For 10 crystals that contain nitrogen, the minimum optical phonon frequency, formation energy and density were calculated with PET-OMAD-S, using UPET 0.3.1, and are collected in the table below.

| crystal | structure | min. optical phonon at Γ (cm⁻¹) | formation energy (eV/atom) | density (g/cm³) |
|---|---|---|---|---|
| Ti3VCN | Imm2 | 206.9 | −1.01 | 5.022 |
| ScGaInN3 | P3m1 | 111.7 | −0.66 | 6.807 |
| ZrW3N4 | Pm-3m | −340.6 | −0.41 | 13.972 |
| Hf6NbC4N3 | R3m | 62.7 | −1.33 | 12.655 |
| Si3N4 | I-43d | 266.1 | −1.17 | 3.459 |
| SrCN2 | R-3m | 204.3 | −0.91 | 3.147 |
| Sc2In2BN5 | R3m | −549.3 | −0.42 | 6.285 |
| Sc5AlN6 | C2/m | 165.6 | −1.93 | 4.342 |
| ZrMoN2 | P-3m1 | 146.0 | −1.02 | 8.246 |
| VPb3N3 | Cmcm | −129.4 | 0.16 | 9.337 |

Of the crystals in the table, Si3N4 has the highest minimum optical phonon frequency (266.1 cm⁻¹) and Sc2In2BN5 has the lowest minimum optical phonon frequency (−549.3 cm⁻¹). There is a general trend in the table. When the minimum optical phonon frequency is higher, the density is in most cases lower. An exception can be seen in Hf6NbC4N3 and Sc2In2BN5. With a minimum optical phonon frequency of 62.7 cm⁻¹ against −549.3 cm⁻¹, Hf6NbC4N3 has the higher minimum optical phonon frequency, and still its density is higher: 12.655 g/cm³ against 6.285 g/cm³ for Sc2In2BN5. Imaginary phonon frequencies appear in the table as negative values. Their presence means that the structure, in the form given, is not stable.